Table of Poisson's ratio, Debye temperature, bulk modulus and estimated Vickers hardness for crystals that contain indium

This entry collects Poisson's ratio, Debye temperature, bulk modulus and estimated Vickers hardness for 15 crystals that contain indium. None of the values is measured: I calculated all of them in SevenNet with SevenNet-0.

| crystal | structure | Poisson's ratio | elastic Debye temperature (K) | bulk modulus (GPa) | estimated Vickers hardness (GPa) |
|---|---|---|---|---|---|
| Al2In2BP5 | Cm | 0.34 | 348.43 | 82.02 | 4 |
| Ga3InAs2P2 | Fmm2 | 0.31 | 281.62 | 64.75 | 4 |
| Ga3InSb2As2 | Pm | 0.32 | 196.86 | 42.19 | 3 |
| AlInAs2 | P-4m2 | 0.31 | 251.36 | 53.43 | 3 |
| AlGa3InAs5 | Imm2 | 0.31 | 255.37 | 54.90 | 4 |
| AlInSbAs | P3m1 | 0.34 | 205.72 | 48.23 | 3 |
| Ga3InAs4 | P-43m | 0.31 | 239.27 | 52.27 | 3 |
| InAs | zinc blende | 0.32 | 188.70 | 40.18 | 2 |
| Ga2InSb3 | Cm | 0.34 | 167.35 | 37.68 | 2 |
| GaInSbAs | I2_12_12_1 | 0.33 | 188.96 | 43.45 | 2 |
| Al3InBP5 | Cm | 0.33 | 408.63 | 88.85 | 5 |
| AlGa3InP5 | Imm2 | 0.32 | 329.30 | 72.36 | 4 |
| Ga2InSb3 | Imm2 | 0.34 | 169.06 | 38.09 | 2 |
| GaInAsP | I2_12_12_1 | 0.31 | 259.92 | 58.96 | 4 |
| Al3InSbAs3 | Ima2 | 0.32 | 259.30 | 54.92 | 3 |

Of the crystals listed, Al3InBP5 has the highest bulk modulus, 88.85 GPa, and Ga2InSb3 (Cm) the lowest, 37.68 GPa. Where one crystal has a higher Debye temperature than another, its bulk modulus is usually higher too. The bulk modulus of Ga3InSb2As2 is lower than that of GaInSbAs (42.19 GPa against 43.45 GPa), even though Ga3InSb2As2 has the higher Debye temperature (196.86 K against 188.96 K). Averaged over the 5 crystals that contain phosphorus, the bulk modulus comes to 73.39 GPa, against 46.53 GPa for the rest.